## Crystals of space group R3m: shear modulus and elastic constant C33

We use MACE 0.3.16 to calculate, with MACE-MPA-0, the shear modulus and elastic constant C33 of 17 crystals of space group R3m. The table collects the results.

```
crystal      shear modulus (GPa)  C33 (GPa)
Ga2CO                      55.94        217
MgScGaO4                   63.46        230
Al3NiAg                    31.74        156
Mg2Zn2CdSe5                18.68         87
Al3Ga4InAs8                29.52        126
Y2ScGaN4                   81.25        337
Al4BiSbAs2                 23.96        104
Zn3Cu2O5                   25.62        185
Li4ZnIn2Co                 30.21        107
BaTiNi2Sb2                 36.13        101
Al5As2P3                   40.01        167
CsRbCl2O6                   6.52         10
Ti3Co7Mo3                  65.86        264
TiTaSiC                    60.47        191
Al2Ga2Sb3As                25.90        101
HfCoSi2Ge2                 55.40        245
Li4Au2SnPb                 19.50         93
```

Where the elastic constant C33 is higher, the shear modulus tends to be higher too. Zn3Cu2O5 and BaTiNi2Sb2 break the tendency. The elastic constant C33 is higher for Zn3Cu2O5 (185 GPa, against 101 GPa), while the shear modulus is lower for Zn3Cu2O5 (25.62 GPa, against 36.13 GPa). The elastic constant C33 ranges from 10 GPa for CsRbCl2O6 to 337 GPa for Y2ScGaN4.